# Calculated volume per atom and density of crystals of space group P4/mmm that contain bromine

The table lists the volume per atom and density of 18 crystals of space group P4/mmm that contain bromine, calculated with PBE in VASP 6.6.1. We take the mean atomic mass from the formula, not from the calculations.

```
crystal    volume per atom (Å³)  density (g/cm³)  mean atomic mass (u)
CsNdBr4                   59.45              2.8                    99
Cs2SrBr4                  51.30              3.1                    96
ZnBr3                     46.73              2.7                    76
SnBr4Cl                   42.51              3.1                    79
KPrBr4                    34.71              4.0                    83
LiBBr4                    33.19              2.8                    56
Mg4Br                     30.54              1.9                    35
SrBr3                     29.55              4.6                    82
GeBiBr5                   28.58              5.7                    97
ScHBr2                    27.37              3.1                    51
RbZrBr2                   27.06              5.2                    84
MgBr3                     26.04              4.2                    66
Pd3Bi2Br                  24.52              9.2                   136
GeBiS2Br                  24.10              5.9                    85
Si5Br2                    22.48              3.2                    43
LiNbBr2                   22.16              4.9                    65
LuIn2BrO2                 20.85              6.9                    86
Ta3Br                     18.59             13.9                   156
```

Crystals with a larger volume per atom mostly have a lower density. The tendency does not hold between GeBiBr5 and Si5Br2: the volume per atom is 28.58 Å³ for GeBiBr5 and 22.48 Å³ for Si5Br2, but the density is 5.7 g/cm³ for GeBiBr5 and 3.2 g/cm³ for Si5Br2, so GeBiBr5 has the higher density.

Although GeBiBr5 takes up more room per atom than Si5Br2, it has the higher density. The reason is the mean atomic mass: 97 u for GeBiBr5 against 43 u for Si5Br2. The heavier atoms more than offset the larger volume. Ta3Br marks the lower end of the volume per atom values with 18.59 Å³, and CsNdBr4 the upper end with 59.45 Å³.